Calculated band gaps for crystals of space group I4_1/amd

The table lists the band gaps of 6 crystals of space group I4_1/amd, calculated with PBE in CP2K. Structural relaxation was done separately, with r2SCAN. Mean atomic mass is set by the formula alone and is not a calculated quantity. Usually, PBE gives band gaps smaller than those measured.

```
crystal	mean atomic mass (u)	band gap (eV)
WMoSi4	65	0.000
ZrSiO4	31	4.630
VWSi4	58	0.000
BaWO4	64	4.545
HfTiO4	48	3.595
NbWSi4	65	0.000
```

BaWO4 and NbWSi4 have nearly the same mean atomic mass (64 u and 65 u) but clearly different band gaps (4.545 eV and 0.000 eV). On the whole, entries whose mean atomic mass is higher show a smaller band gap. BaWO4 runs against this trend: its mean atomic mass is higher than that of VWSi4 (64 u against 58 u), yet its band gap, at 4.545 eV, is larger than the 0.000 eV of VWSi4.